Calculated maximum shift of a host atom and outward shift of the neighbours of tin vacancies in crystals that contain tin

Table 1 gives calculated values of maximum shift of a host atom and outward shift of the neighbours for 15 tin vacancies in crystals that contain tin. The calculations used PBE and were run in GPAW 26.7.0.

| crystal | crystal structure | defect | max. shift of a host atom (Å) | mean outward shift of neighbours (Å) |
|---|---|---|---|---|
| PbSnS2 | R-3m | Sn vacancy, cell of 27 atoms | 0.2 | 0.162 |
| GeSnO4 | Pmn2_1 | Sn vacancy, cell of 23 atoms | 0.3 | 0.080 |
| SnPbTeSe | R3m | Sn vacancy, cell of 27 atoms | 0.2 | 0.060 |
| Ge2Sn4Te5Se | P3m1 | Sn vacancy (site 4 of 4), cell of 35 atoms | 0.2 | 0.041 |
| Si2SnC3 | P3m1 | Sn vacancy, cell of 23 atoms | 0.2 | 0.039 |
| SnTe | rock salt | Sn vacancy, cell of 31 atoms | 0.0 | 0.024 |
| AgSn2 | fluorite | Sn vacancy, cell of 23 atoms | 0.1 | -0.009 |
| SnBiSbTe4 | – | Sn vacancy, sheet, cell of 27 atoms | 0.4 | -0.095 |
| Li2AgSn | Heusler | Sn vacancy, cell of 31 atoms | 0.1 | -0.097 |
| Ge5Sn | P3m1 | Sn vacancy, cell of 23 atoms | 0.5 | -0.348 |
| Si3Ge4Sn | Pmm2 | Sn vacancy, cell of 31 atoms | 0.6 | -0.352 |
| Si5Ge8Sn3 | Cm | Sn vacancy (site 2 of 3), cell of 31 atoms | 0.7 | -0.455 |
| Si7Sn | R3m | Sn vacancy, cell of 31 atoms | 0.7 | -0.455 |
| Ge5Sn3 | P3m1 | Sn vacancy (next to 4 Sn), cell of 31 atoms | 0.6 | -0.566 |
| Si3Sn | R3 | Sn vacancy (site 3 of 3), cell of 23 atoms | 2.0 | -0.599 |

Of the crystals listed, the Sn vacancy in PbSnS2 has the largest outward shift of the neighbours, at 0.162 Å. The smallest outward shift of the neighbours belongs to the Sn vacancy in Si3Sn, at -0.599 Å. Where the maximum shift of a host atom is larger, the outward shift of the neighbours is usually smaller. One exception concerns the Sn vacancy in GeSnO4 and the Sn vacancy in Li2AgSn. Of the two, the Sn vacancy in GeSnO4 has the larger maximum shift of a host atom, at 0.3 Å compared with 0.1 Å. Its outward shift of the neighbours of 0.080 Å is nevertheless larger than the -0.097 Å found for the Sn vacancy in Li2AgSn. The comparison of the Sn vacancy in PbSnS2 with the Sn vacancy in SnTe gives a further counterexample. Although the Sn vacancy in PbSnS2 has a larger maximum shift of a host atom than the Sn vacancy in SnTe (0.2 Å against 0.0 Å), its outward shift of the neighbours is larger (0.162 Å against 0.024 Å).